# Computed work function, surface energy and density of states near the Fermi level for films with (111) faces

We report the calculated work function, surface energy and density of states near the Fermi level of 9 films with (111) faces. All values come from PBE runs in VASP.

```
crystal      crystal structure    film  work function (eV)  surface energy (J/m²)  DOS within 0.2 eV of the Fermi level (states/eV per atom)
Be2B(111)         antifluorite  13.2 Å               4.399                  1.912                                                      0.385
W(111)                     bcc   7.4 Å               4.270                  3.707                                                      0.908
K2WCl6(111)              Fm-3m  17.3 Å               4.145                  0.059                                                      1.288
NbRu3(111)          Cu3Au type   9.0 Å               4.646                  2.208                                                      1.062
Pt(111)                    fcc   9.2 Å               5.700                  1.443                                                      1.927
Sn(111)                    fcc  11.2 Å               4.131                  0.283                                                      0.561
LaPd3(111)          Cu3Au type  12.2 Å               3.632                  1.076                                                      0.336
MnPt3(111)          Cu3Au type  11.3 Å               5.170                  1.625                                                      0.913
In2Au(111)        antifluorite  11.6 Å               3.966                  0.494                                                      0.497
```

Pt(111) has the highest density of states near the Fermi level in the table at 1.927 states/eV per atom, while LaPd3(111) has the lowest at 0.336 states/eV per atom. A higher density of states near the Fermi level mostly goes with a larger work function. The trend does not hold for K2WCl6(111) and Be2B(111). Although the density of states near the Fermi level of K2WCl6(111) is higher (1.288 states/eV per atom versus 0.385 states/eV per atom), its work function, 4.145 eV, is smaller than that of Be2B(111), 4.399 eV. With similar densities of states near the Fermi level of 0.908 states/eV per atom and 0.913 states/eV per atom, W(111) and MnPt3(111) still differ markedly in work function: 4.270 eV against 5.170 eV.